**Longitudinal speed of sound, Young's modulus and transverse speed of sound of selected crystals of space group I4/mmm**

Using EAM within LAMMPS, we calculated the longitudinal speed of sound, Young's modulus and transverse speed of sound of 8 crystals of space group I4/mmm. The results are collected in the table.

| crystal | longitudinal speed of sound (km/s) | Young's modulus (GPa) | transverse speed of sound (km/s) |
|---|---|---|---|
| Ta2Mo5 | 5.553 | 272.00 | 2.9 |
| Fe4Co3Ni | 5.520 | 164.90 | 2.7 |
| Fe4Pt | 5.228 | 228.02 | 2.7 |
| Fe2CoPd | 4.894 | 127.65 | 2.3 |
| Fe2CoNi | 4.893 | 122.80 | 2.3 |
| Al2NiPt5 | 4.526 | 179.13 | 2.0 |
| Al2Ni5Pt | 4.472 | 109.95 | 2.1 |
| Fe2CoPt | 4.274 | 119.18 | 1.8 |

- Crystals with a higher transverse speed of sound tend to have a higher longitudinal speed of sound.
- This tendency is not without exceptions. Although Al2Ni5Pt has the higher transverse speed of sound (2.1 km/s against 2.0 km/s for Al2NiPt5), its longitudinal speed of sound of 4.472 km/s is lower than that of Al2NiPt5, 4.526 km/s.
- The highest transverse speed of sound in the table, 2.9 km/s, belongs to Ta2Mo5, and the lowest, 1.8 km/s, to Fe2CoPt.
- For the 4 entries that contain platinum, the mean transverse speed of sound amounts to 2.1 km/s, as against 2.5 km/s for the rest.